Calculated Fermi velocity and density of states near the Fermi level, crystals that contain copper

Calculated values of Fermi velocity and density of states near the Fermi level for 7 crystals that contain copper are given below. All runs used PBE+D3(BJ) in GPAW. Structures used here came from an earlier relaxation with PBEsol.

| crystal | structure | mean Fermi velocity (×10⁵ m/s) | DOS within 0.2 eV of the Fermi level (states/eV per atom) |
|---|---|---|---|
| CuSbSe2 | R-3m | 6.3 | 0.2 |
| CuO | P4_2/mmc | 3.1 | 0.5 |
| CuBi | NiAs type | 8.9 | 0.4 |
| ZnCuO2 | P3m1 | 2.2 | 0.6 |
| CuSbTe2 | R-3m | 8.5 | 0.3 |
| CuAu | P4/mmm | 11.1 | 0.3 |
| MgCuSe2 | R3m | 3.6 | 0.6 |

A higher density of states near the Fermi level tended to go with a lower Fermi velocity in this table. CuBi and CuSbSe2 were one exception. Although CuBi had the higher density of states near the Fermi level (0.4 states/eV per atom, against 0.2 states/eV per atom for CuSbSe2), its Fermi velocity of 8.9 ×10⁵ m/s was higher than the 6.3 ×10⁵ m/s of CuSbSe2. Of the crystals in the table, CuAu had the highest Fermi velocity (11.1 ×10⁵ m/s) and ZnCuO2 the lowest Fermi velocity (2.2 ×10⁵ m/s).